The Debye temperature and Poisson's ratio shown here for 17 crystals of space group R3m that contain arsenic come from PET-MAD-S 1.6 calculations run in UPET.

```
crystal      elastic Debye temperature (K)  Poisson's ratio
GaAuAsP                             230.13            0.347
MgPbAsP                             215.93            0.320
In2SbAs                             206.01            0.307
Bi7As                               123.30            0.303
Al2GaIn2As5                         295.01            0.277
Al3In2As2P3                         352.81            0.274
Al4Ga4Sb7As                         265.25            0.268
Al5Sb2As2P                          344.57            0.264
Al5SbAsP3                           417.75            0.262
BaAsH                               231.41            0.256
Ga4InAsP4                           363.34            0.252
Al3Ga2AsP4                          447.02            0.249
Al3Ga2As3P2                         394.80            0.249
Ga5SbAsP3                           349.79            0.242
InBSbAs                             311.21            0.239
Ga5As4P                             337.70            0.236
B5SbAsP3                            756.65            0.165
```

Debye temperature and Poisson's ratio tend to move in opposite directions here: a higher Poisson's ratio mostly comes with a lower Debye temperature. Not every pair follows this. For Al5SbAsP3, the Poisson's ratio is higher than for InBSbAs (0.262 against 0.239), but the Debye temperature is higher (417.75 K against 311.21 K).

Down the group, with all else equal, the Poisson's ratio shows no steady trend: B5SbAsP3 0.165, Al5SbAsP3 0.262, Ga5SbAsP3 0.242. Poisson's ratio ranges from 0.165 for B5SbAsP3 to 0.347 for GaAuAsP.